**Single layers: electron affinity and band gap**

The table below lists the electron affinity and band gap of 9 single layers, as calculated with WC in GPAW 26.7.0. Structural relaxation was carried out beforehand, with rev-vdW-DF2.

| crystal | electron affinity (eV) | band gap (eV) |
|---|---|---|
| As3H5O10 | 4.369 | 3.4 |
| CdMoTeO6 | 4.955 | 3.0 |
| GaSe | 3.711 | 1.9 |
| WSe2 | 3.430 | 1.6 |
| Ge2SeS | 3.454 | 1.2 |
| WTe2 | 3.650 | 1.1 |
| MoTe2 | 3.842 | 1.1 |
| GeSe | 3.543 | 1.1 |
| SnBiSbTe4 | 4.410 | 0.7 |

Sorting the crystals by electron affinity gives no recognizable order in the band gap. Although the electron affinity is almost equal for As3H5O10 (4.369 eV) and SnBiSbTe4 (4.410 eV), the band gap differs markedly, at 3.4 eV against 0.7 eV. A mean electron affinity of 3.534 eV is found for the 4 crystals that contain selenium, compared with 4.245 eV for the rest. The largest electron affinity is found for CdMoTeO6 and the smallest for WSe2.